This table holds the electron affinity, ionisation energy and minimum direct gap of 7 films with (10-10) faces. All values were computed in VASP at the r2SCAN+rVV10 level. All structures used here come from an earlier relaxation with r2SCAN.

```
crystal,crystal structure,film,electron affinity (eV),ionisation energy (eV),minimum direct gap (eV)
SiGe(10-10),P6_3mc,"13.6 Å, H-capped",3.673,4.5,0.807
GaSb(10-10),wurtzite,15.2 Å,4.032,4.6,0.813
HgSe(10-10),P3_121,6.2 Å,4.477,5.7,1.263
InAs(10-10),wurtzite,3.7 Å,3.589,5.3,1.701
CdTe(10-10),wurtzite,4.0 Å,3.444,5.6,2.124
ScAl2GaO6(10-10),P-3m1,10.9 Å,3.300,6.3,2.988
Mg4PBr5(10-10),P-62m,13.6 Å,2.944,5.8,3.026
```

As a tendency, the crystals with the larger minimum direct gaps are also those with the higher ionisation energies, with some exceptions. This does not hold for InAs(10-10) against HgSe(10-10). With 1.701 eV its minimum direct gap is larger than the 1.263 eV of HgSe(10-10), but its ionisation energy is lower: 5.3 eV compared with 5.7 eV. The highest ionisation energy in the set belongs to ScAl2GaO6(10-10) at 6.3 eV, the lowest to SiGe(10-10) at 4.5 eV.